Below are 10 point defects in crystals that contain tin with their maximum shift of a host atom and gap between filled and empty levels. Each value was computed in VASP 6.6.1 at the r2SCAN+D3(BJ) level.

| crystal | crystal structure | defect | max. shift of a host atom (Å) | gap between filled and empty levels (eV) |
|---|---|---|---|---|
| MgSn3O4 | I4mm | Sn-on-Mg antisite, cell of 32 atoms | 0.065 | 1.25 |
| GeSnSe3S | P3m1 | Sn-on-Ge antisite, cell of 24 atoms | 0.096 | 0.43 |
| SnSeS | P3m1 | S-on-Sn antisite (site 3 of 4), cell of 36 atoms | 0.115 | 0.94 |
| Sn3Se5S | P31m | H interstitial, cell of 28 atoms | 0.232 | 0.00 |
| SnSe2 | CdI2 type | Cu interstitial, cell of 28 atoms | 0.258 | 0.00 |
| Al2CdSnO6 | P-3m1 | O vacancy (next to 3 Al), cell of 29 atoms | 0.338 | 0.14 |
| TiSnSe2S2 | P3m1 | Sn interstitial, cell of 25 atoms | 0.397 | 0.00 |
| Hf2Sn2Se5S3 | P3m1 | Hf interstitial, cell of 37 atoms | 0.415 | 0.00 |
| Sn2SeS3 | P3m1 | Kr interstitial, cell of 25 atoms | 0.519 | 1.01 |
| HfSnSe4 | P-3m1 | Sn vacancy, cell of 23 atoms | 0.958 | 0.64 |

Sorting by maximum shift of a host atom does not sort the gap between filled and empty levels in any clear way. Top of the range in maximum shift of a host atom: the Sn vacancy in HfSnSe4, 0.958 Å. Bottom: the Sn-on-Mg antisite in MgSn3O4, 0.065 Å.